Here we collect maximum shift of a host atom, outward shift of the neighbours and defect formation energy of 12 point defects in crystals that contain aluminium, each value calculated with PBEsol using GPAW 26.7.0.

| crystal | crystal structure | defect | max. shift of a host atom (Å) | mean outward shift of neighbours (Å) | defect formation energy (eV) |
|---|---|---|---|---|---|
| ZrVAl6 | P4/mmm | Al-on-V antisite, cell of 32 atoms | 0.0 | 0.01 | 0.68 |
| ScAlInN3 | P3m1 | N vacancy (next to 3 In and 3 Sc), −1.5% biaxial strain in the (0001) plane, cell of 23 atoms | 0.0 | 0.00 | 2.66 |
| ScAl2GaSe6 | R3 | Ga-on-Al antisite (site 1 of 2), cell of 40 atoms | 0.1 | 0.03 | 0.94 |
| TiTaAl2 | Pmmm | Al-on-Ta antisite, cell of 32 atoms | 0.1 | -0.01 | -0.24 |
| Nb3Al5 | Pmmm | Al vacancy (site 2 of 4), cell of 31 atoms | 0.1 | -0.04 | 1.10 |
| AlGa2As3 | P3m1 | As-on-Al antisite, cell of 24 atoms | 0.1 | 0.11 | 2.14 |
| Ga3AlAs4 | Pmm2 | Ga vacancy (site 2 of 2), cell of 31 atoms | 0.3 | -0.26 | 3.54 |
| AlGaInAs3 | Imm2 | Ga vacancy, cell of 29 atoms | 0.4 | -0.29 | 3.45 |
| AlAs | wurtzite | As vacancy, cell of 35 atoms | 0.5 | -0.28 | 3.68 |
| Al2GaAs3 | Cm | As vacancy (site 3 of 6), cell of 35 atoms | 0.6 | -0.26 | 3.49 |
| Al5GaAs6 | P3m1 | As vacancy (site 6 of 6), cell of 35 atoms | 0.6 | -0.33 | 3.69 |
| AlGa4As5 | Cm | As vacancy (site 3 of 5), cell of 29 atoms | 0.7 | -0.26 | 3.30 |

For the outward shift of the neighbours, the As-on-Al antisite in AlGa2As3 leads the table with 0.11 Å, and the As vacancy in Al5GaAs6 comes last with -0.33 Å. The table shows the defect formation energy mostly running against the outward shift of the neighbours: larger outward shift of the neighbours, lower defect formation energy. Compare the As-on-Al antisite in AlGa2As3 with the Al-on-Ta antisite in TiTaAl2: the outward shift of the neighbours of the As-on-Al antisite in AlGa2As3 is larger (0.11 Å against -0.01 Å), and still its defect formation energy is higher, at 2.14 eV against -0.24 eV. One more counterexample comes from the N vacancy in ScAlInN3 and the Al vacancy in Nb3Al5. For outward shift of the neighbours, we get 0.00 Å for the N vacancy in ScAlInN3 and -0.04 Å for the Al vacancy in Nb3Al5. For defect formation energy, we get 2.66 eV for the N vacancy in ScAlInN3 and 1.10 eV for the Al vacancy in Nb3Al5. So the N vacancy in ScAlInN3 has the larger outward shift of the neighbours but the higher defect formation energy. The 7 crystals that contain arsenic have a mean outward shift of the neighbours of -0.22 Å. The others average 0.00 Å. We treat the defects as neutral and take their energies for atoms exchanged with the pure elements.